Crystals that contain cobalt: calculated volume per atom, maximum atomic spin moment and degree of spin polarisation near the Fermi level

For 10 crystals that contain cobalt, we calculated the volume per atom, maximum atomic spin moment and degree of spin polarisation near the Fermi level with rev-vdW-DF2, using VASP 6.6.1, and collect the results in the following table. The mean atomic mass in the table is not a result of the calculations. It follows directly from the chemical formula.

| crystal | structure | volume per atom (Å³) | max. spin moment of an atom (μB) | mean atomic mass (u) | degree of spin polarisation (%) |
|---|---|---|---|---|---|
| CoBi2Te4 | R-3m | 29.0 | 0.79 | 141 | 44.6 |
| CoAuSn4 | C2/m | 22.2 | 0.56 | 122 | 4.0 |
| CoI2 | CdI2 type | 26.7 | 0.91 | 104 | 97.2 |
| CoNiI4 | C2/m | 27.7 | 1.09 | 104 | 35.9 |
| Fe3CoTe4 | P-4m2 | 21.3 | 1.98 | 92 | 3.2 |
| TlCo2S2 | I4/mmm | 17.5 | 0.75 | 77 | 24.5 |
| Co3Ni2Pd | P-3m1 | 11.5 | 1.69 | 67 | 70.3 |
| Mn2CoNiGe2 | P-6m2 | 12.2 | 2.61 | 62 | 18.0 |
| CoIrAs2O6 | P4mm | 11.5 | 1.15 | 50 | 9.8 |
| AlCo | Cm | 11.9 | 0.31 | 43 | 16.0 |

Looking down the table, one sees that the mean atomic mass mostly follows the volume per atom: crystals with a larger volume per atom usually have a higher mean atomic mass. The trend does not hold for CoNiI4 and CoAuSn4. Although CoNiI4 has the larger volume per atom of the two (27.7 Å³ against 22.2 Å³), its mean atomic mass is lower than that of CoAuSn4 (104 u against 122 u).